Below are volume per atom and formation energy for 12 crystals that contain gallium. All numbers come from MACE-MPA-0+D3(BJ) calculations run in MACE.

```
crystal,structure,volume per atom (Å³),formation energy (eV/atom)
Al3GaO6,R3,8.9,-2.96
Al3GaO6,Pm,9.4,-2.89
MgZnGa4O8,F-43m,10.6,-2.19
Sc2GaN3,P-3m1,10.6,-1.48
Sc3GaN4,R-3m,10.7,-1.64
GaIn3O6,R3,12.1,-1.85
CaGa4O7,C2/c,13.8,-2.31
Li3Al2GaS6,C2,19.1,-1.09
Al3Ga5Se8,P3m1,24.7,-0.64
GaIn5P6,Pm,25.0,-0.20
Al2GaSb3,P3m1,28.9,-0.10
GaInSb2,P-4m2,31.6,-0.07
```

Between Al3GaO6 (R3) (8.9 Å³) and GaInSb2 (31.6 Å³) lies the whole spread of volume per atom in this table. A larger volume per atom tends to come with a higher formation energy in this set. Not every pair fits. CaGa4O7 has 13.8 Å³ for the volume per atom and Sc2GaN3 has 10.6 Å³, but the formation energy of CaGa4O7 (-2.31 eV/atom) is lower than that of Sc2GaN3 (-1.48 eV/atom).